## Calculated density and volume per atom of crystals of four elements

Using UPET 0.3.1 with PET-MAD-S 1.6, the density and volume per atom were calculated for 13 crystals of four elements, and the results are collected below. Unlike the other columns, the mean atomic mass is determined by the formula alone. Not all of the crystals considered here are necessarily obtainable, as calculations of this kind cannot show this. Some exist only as computed structures.

```
crystal              mean atomic mass (u)  density (g/cm³)  volume per atom (Å³)
ZnCdHgTe3 (P1)                     126.86            6.412                32.856
Al2In4As5P (P3m1)                   76.57            4.878                26.067
SnGeSiC (P3m1)                      57.86            5.195                18.495
Zr2Si3Ge3C2 (R3m)                   50.86            4.651                18.160
La2HfPbO6 (R-3)                     75.95            7.814                16.140
BaGe3SnO9 (P-6c2)                   44.14            4.795                15.284
GaInAg2O4 (P-3m1)                   58.03            7.229                13.330
VWMoSi6 (Fmm2)                      55.47            7.084                13.003
ScZnInO4 (R3m)                      41.31            5.450                12.585
Sc2GaBN4 (Pm)                       28.31            4.048                11.614
NaNbH3O (P-1)                       22.49            3.251                11.486
Ta2NbMo2C5 (I4/mmm)                 70.68           10.811                10.856
MgAlGaO4 (R3m)                      26.43            4.268                10.283
```

Among the crystals listed, Ta2NbMo2C5 has the highest density (10.811 g/cm³) and NaNbH3O the lowest (3.251 g/cm³). The table shows a tendency for mean atomic mass and density to increase together: where the mean atomic mass is higher, the density is mostly higher. The tendency does not hold for Al2In4As5P and VWMoSi6. Although Al2In4As5P has a higher mean atomic mass (76.57 u, against 55.47 u for VWMoSi6), its density of 4.878 g/cm³ is lower than the 7.084 g/cm³ of VWMoSi6. That Al2In4As5P is less dense than VWMoSi6 while having heavier atoms is explained by the volume per atom alone. It amounts to 26.067 Å³ for Al2In4As5P, whereas VWMoSi6 has 13.003 Å³.